Calculated values of maximum zone-centre phonon frequency without LO shift, minimum optical phonon frequency and volume per atom are given below for 11 crystals of two elements. All calculations were performed with SevenNet-0 in SevenNet.

```
crystal     structure  max. phonon at Γ, no LO shift (cm⁻¹)  min. optical phonon at Γ (cm⁻¹)  volume per atom (Å³)
La3Au4            R-3                                   102                               35                 26.13
ThAu2          P6/mmm                                   121                               40                 22.79
Na2O            Pn-3m                                   448                              −95                 20.73
LuPd3      Cu3Au type                                   150                               85                 17.08
TaAl12           Im-3                                   296                              112                 16.89
WMo              Cmme                                   162                               60                 16.13
V2Co     antifluorite                                   196                              151                 14.19
ZnF2           rutile                                   476                               66                 12.23
Ni3Cu5           P2/m                                   257                               64                 11.42
FeNi           P4/mmm                                   284                              173                 11.30
CoNi8          I4/mmm                                   284                              174                 10.83
```

Crystals with a larger volume per atom mostly have a lower minimum optical phonon frequency. Not all crystals follow this pattern. For TaAl12, the volume per atom is 16.89 Å³ and thus larger than the 11.42 Å³ of Ni3Cu5, while the minimum optical phonon frequency of TaAl12 (112 cm⁻¹) is higher than that of Ni3Cu5 (64 cm⁻¹). Averaged over the 3 crystals that contain nickel, the volume per atom is 11.18 Å³. The remaining crystals average 18.27 Å³. In the phonon table, negative frequencies are used to denote imaginary modes. Their presence indicates that the structure is not stable in this form.